Computed band gaps for crystals that contain gallium

For 10 crystals that contain gallium I computed the band gaps with r2SCAN0. The calculations were carried out in VASP, and the table summarizes the results. The structures used here had been relaxed with PBE in advance. The mean atomic mass is given for reference and comes from the chemical formula, not from any calculation.

\begin{tabular}{lrr}
\hline
crystal & band gap (eV) & mean atomic mass (u) \\
\hline
La2AlGaO6 (R-3) & 7.1 & 47.05 \\
Li3GaMo2As2O14 (P-1) & 5.4 & 29.83 \\
Ga2S3 (Cc) & 3.7 & 47.13 \\
Al2Ga2Se3S3 (P1) & 3.6 & 52.65 \\
AlGaIn2P4 (Pmm2) & 2.9 & 56.28 \\
Ga2AsP (P-4m2) & 2.7 & 61.34 \\
Al2GaSb3 (Imm2) & 2.4 & 81.49 \\
Ga4SbAsP2 (Pmm2) & 2.0 & 67.19 \\
Ga2SbP (P-4m2) & 1.8 & 73.05 \\
Ga2SbAs (P-4m2) & 1.2 & 84.03 \\
\hline
\end{tabular}

The mean atomic mass and the band gap broadly run against each other in this table. A higher mean atomic mass usually comes with a smaller band gap. I find a departure from this tendency in La2AlGaO6 and Li3GaMo2As2O14. The mean atomic mass is 47.05 u for La2AlGaO6 and 29.83 u for Li3GaMo2As2O14, so it is higher for La2AlGaO6, yet the band gap of La2AlGaO6, 7.1 eV, is larger than the 5.4 eV of Li3GaMo2As2O14. Averaged over the 4 crystals that contain antimony, the band gap is 1.9 eV. For the other crystals the mean is 4.2 eV. Although the mean atomic mass is almost equal for La2AlGaO6 (47.05 u) and Ga2S3 (47.13 u), the band gap is 7.1 eV for the former and 3.7 eV for the latter. Of the crystals in the table, La2AlGaO6 has the largest band gap, 7.1 eV, and Ga2SbAs has the smallest, 1.2 eV.